The minimum direct gaps below are computed values. We got them with PBE in GPAW, for 12 crystals that contain scandium. One thing to know: the crystal structures came from an earlier relaxation with LDA. The mean atomic mass is here for reference. It's fixed by the formula, not computed.

```
crystal,mean atomic mass (u),minimum direct gap (eV)
KScO2 (R-3m),29.0,4.2
Sc2AlGaO6 (P-6m2),28.3,3.6
ScTaO4 (I-4m2),48.3,3.1
ScInO3 (P6_3/mmc),41.6,2.6
ScAlInN3 (P3m1),38.1,2.3
ScNbO4 (P-4m2),33.6,2.3
ScInN2 (P3m1),46.9,1.6
ScInN2 (C2/m),46.9,1.5
YSc3InN5 (Cm),40.9,1.3
ScTlO2 (R-3m),70.3,1.1
Y6ScInN8 (C2/m),50.3,0.7
Y6ScGaN8 (C2/m),47.5,0.6
```

The minimum direct gap runs from 0.6 eV for Y6ScGaN8 up to 4.2 eV for KScO2. Now compare the mean atomic mass with the minimum direct gap. A higher mean atomic mass mostly comes with a smaller minimum direct gap. But look at ScTaO4 and YSc3InN5. ScTaO4 has the higher mean atomic mass, 48.3 u against 40.9 u. Yet its minimum direct gap is larger: 3.1 eV against 1.3 eV. Compare ScTaO4 and Y6ScGaN8. The mean atomic mass is almost the same, 48.3 u and 47.5 u. The minimum direct gap isn't: 3.1 eV against 0.6 eV.